Calculated density of states near the Fermi level and work function of films that contain cobalt

So far, 13 films that contain cobalt have been calculated with LDA in SIESTA, and their density of states near the Fermi level and work function are listed in the table. The crystal structures used here had been relaxed beforehand with PBE.

```
crystal          crystal structure                    film  DOS within 0.2 eV of the Fermi level (states/eV per atom)  work function (eV)
Sr2CoH6(111)                 Fm-3m                   4.3 Å                                                      0.363                1.06
Al6Co(001)                    Immm                   9.8 Å                                                      0.316                4.08
FeCo(100)                        –  8 Å, Fe at the surface                                                      1.162                4.14
VCoCu(100)                    I4mm                   7.5 Å                                                      1.280                4.15
Fe2CoNi(010)                    Cm                   6.3 Å                                                      1.122                4.26
Ga3Co(100)                P4_2/mnm                  15.7 Å                                                      0.520                4.55
Co3Ir2(001)                   Immm                  19.4 Å                                                      1.493                4.90
AlCo(110)                CsCl type                  10.1 Å                                                      0.622                4.91
Co3Ni2Si10(001)               C2/m                   8.1 Å                                                      0.543                4.91
CoNiRuSi6(100)                Imm2                   7.6 Å                                                      0.490                4.96
CoWP(010)                     Pnma                   5.6 Å                                                      0.943                4.97
Al6CoIr5(010)                 Cmmm                  12.7 Å                                                      0.336                5.14
CoPdSeO(11-20)                 R3m                   9.5 Å                                                      0.728                5.25
```

No clear connection between work function and density of states near the Fermi level appears in these results. Averaged over the 3 crystals that contain aluminium, the density of states near the Fermi level is 0.425 states/eV per atom, compared with 0.864 states/eV per atom for all others. Ranked by density of states near the Fermi level, Co3Ir2(001) stands at the top with 1.493 states/eV per atom and Al6Co(001) at the bottom with 0.316 states/eV per atom.